The following band gaps values were obtained from Quantum ESPRESSO 7.5 calculations with AM05. The set comprised 17 crystals of space group R-3m. The structures were not relaxed in these runs. They had been relaxed earlier with PBEsol. Unlike the other columns, the mean atomic mass came directly from the composition.

```
crystal   mean atomic mass (u)  band gap (eV)
WMo3                       118           0.00
NbMo3                       95           0.00
NiPd                        83           0.00
NaLaSe2                     80           2.08
Ni3Ag2                      78           0.00
NaInSe2                     74           1.04
InAgS2                      72           0.96
CoPtO2                      72           0.00
InAgO2                      64           0.28
FeCo                        57           0.00
CuRhO2                      50           0.63
Zr4HfO10                    47           3.37
K5ICl4                      46           3.72
ScGaN2                      36           0.77
Na5BrCl4                    34           4.32
Mg3ZnS4                     33           1.69
NaScO2                      25           4.05
```

- Crystals with a larger band gap generally had a lower mean atomic mass.
- Against the tendency, NaLaSe2 shows a larger band gap than FeCo (2.08 eV vs. 0.00 eV), while its mean atomic mass is higher (80 u vs. 57 u).
- The tendency also failed for NaInSe2 compared with InAgO2. The band gap was larger for NaInSe2, at 1.04 eV against 0.28 eV for InAgO2, and yet the mean atomic mass of NaInSe2, at 74 u, was higher than the 64 u of InAgO2.
- A mean band gap of 2.87 eV was found for the 4 crystals that contain sodium, compared with 0.88 eV for the remainder.

Measured band gaps were usually larger than those obtained with AM05.